**Computed volume per atom, density of states near the Fermi level, formation energy and density for crystals of space group P2_1**

Listed below are the volume per atom, density of states near the Fermi level, formation energy and density of 9 crystals of space group P2_1. All values are calculated, with PBEsol as the method and the unnamed code as the program.

| crystal | volume per atom (Å³) | DOS within 0.2 eV of the Fermi level (states/eV per atom) | formation energy (eV/atom) | density (g/cm³) |
|---|---|---|---|---|
| Pt2SiGe | 15.5 | 0.3 | −0.463 | 13.2 |
| Pd2SiGe | 14.9 | 0.3 | −0.436 | 8.7 |
| CoRuSiGe | 12.6 | 0.5 | −0.450 | 8.6 |
| Ni2SiGe | 11.9 | 0.4 | −0.344 | 7.6 |
| CoNiSi2 | 10.8 | 0.4 | −0.632 | 6.7 |
| Mn2SiGe | 11.8 | 0.7 | −0.356 | 7.4 |
| NiPdSiGe | 13.9 | 0.3 | −0.379 | 7.9 |
| PdPtGe2 | 15.7 | 0.3 | −0.360 | 11.8 |
| CoPdGe2 | 13.8 | 0.5 | −0.268 | 9.3 |

The values of volume per atom are bounded by those of PdPtGe2 and CoNiSi2, at 15.7 Å³ and 10.8 Å³ respectively. On the whole, volume per atom and density move in the same direction across the table, although individual crystals depart from this. This does not hold for Pd2SiGe and CoPdGe2. The volume per atom is 14.9 Å³ for Pd2SiGe and 13.8 Å³ for CoPdGe2, while the density is 8.7 g/cm³ and 9.3 g/cm³, so the density of Pd2SiGe is lower. Density equals the mean atomic mass over the volume per atom. When these are expressed in u and Å³, multiplication by 1.6605 converts the result to g/cm³. Averaged over the 4 crystals that contain palladium, the volume per atom is 14.6 Å³. For the remaining crystals the mean is 12.5 Å³.